# Computed formation energies for a set of crystals of space group Cmmm that contain iridium

The formation energies in this table belong to 6 crystals of space group Cmmm that contain iridium and result from calculations with r2SCAN in GPAW 26.7.0. You do not need a calculation for the mean atomic mass, since the formula already gives it.

```
crystal     mean atomic mass (u)  formation energy (eV/atom)
IrRuO4                     59.55                      -1.087
Al4CoPtIr2                 93.30                      -0.903
Al4NiPt2Ir                 93.63                      -0.897
CuIr                      127.88                       0.193
AgIr                      150.05                       0.411
PtIr                      193.65                       0.222
```

As the mean atomic mass rises, the formation energy tends to rise too. Compare PtIr and AgIr: the mean atomic mass is 193.65 u for PtIr and 150.05 u for AgIr, while the formation energy is 0.222 eV/atom and 0.411 eV/atom. So PtIr has the higher mean atomic mass but a lower formation energy. The formation energy ranges from -1.087 eV/atom for IrRuO4 up to 0.411 eV/atom for AgIr.